For 8 crystals of four elements, the density of states near the Fermi level and degree of spin polarisation near the Fermi level are given in the following table. The values were obtained from calculations with PBEsol in CP2K 2026.2. A different method, PBE+D3(BJ), had been used to relax the crystal structures before these calculations were made. The mean atomic mass in the table is not a result of the calculations. It follows directly from the formula.

```
crystal    structure  DOS within 0.2 eV of the Fermi level (states/eV per atom)  mean atomic mass (u)  degree of spin polarisation (%)
TaReSeS3        P3m1                                                        0.7                  90.4                                6
VPtSe3S         P3m1                                                        0.5                  85.8                               76
VSbI4Cl4        Pmmm                                                        0.4                  82.2                               37
VWSe2N2       P4/mmm                                                        0.7                  70.1                               29
VSn2Se2S4       P3m1                                                        0.3                  63.8                               77
TiMoTeS3        P3m1                                                        0.6                  61.3                               33
VGaSe2S2        P2/m                                                        0.5                  57.1                               23
VGaSe2S2          Pm                                                        0.5                  57.1                               14
```

- As a rule, crystals with a higher degree of spin polarisation near the Fermi level are seen to have a lower density of states near the Fermi level, although there are exceptions.
- The trend does not hold everywhere. Compared with VGaSe2S2 (Pm), VWSe2N2 has a higher degree of spin polarisation near the Fermi level (29 % against 14 %), but its density of states near the Fermi level is higher (0.7 states/eV per atom against 0.5 states/eV per atom).
- The degree of spin polarisation near the Fermi level ranges from 6 % for TaReSeS3 to 77 % for VSn2Se2S4.

Calculations like these are not able to show that every one of these crystals can be made. A number of them exist only on paper.